**Band gap, electron affinity and ionisation energy for films with (010) faces: calculated values**

For 6 films with (010) faces, we calculated band gap, electron affinity and ionisation energy with optB88-vdW as implemented in CP2K 2026.2, and the results are collected below. The crystal structures had been relaxed beforehand, using PBE.

| crystal | crystal structure | film | band gap (eV) | electron affinity (eV) | ionisation energy (eV) |
|---|---|---|---|---|---|
| Ta2O5(010) | Cmmm | 6.6 Å | 1.92 | 4.0 | 5.888 |
| InCuSeS(010) | Cc | 8.1 Å | 0.64 | 4.6 | 5.223 |
| Sc4AlInN6(010) | Pmmn | 9.4 Å | 1.12 | 2.7 | 3.792 |
| Sc5InN6(010) | C2/m | 14.5 Å | 0.56 | 3.4 | 3.939 |
| BaI2(010) | Pnma | 5.4 Å | 4.12 | 2.5 | 6.658 |
| Pb6SeS5(010) | C2/m | 12.8 Å | 1.14 | 3.6 | 4.702 |

There is a clear tendency in the table for a larger band gap to come with a higher ionisation energy. The tendency does not hold for Sc4AlInN6(010) compared with InCuSeS(010). Although the band gap of Sc4AlInN6(010) is larger, at 1.12 eV against 0.64 eV, its ionisation energy of 3.792 eV is lower than the 5.223 eV of InCuSeS(010). The highest ionisation energy in the table belongs to BaI2(010) (6.658 eV), the lowest to Sc4AlInN6(010) (3.792 eV).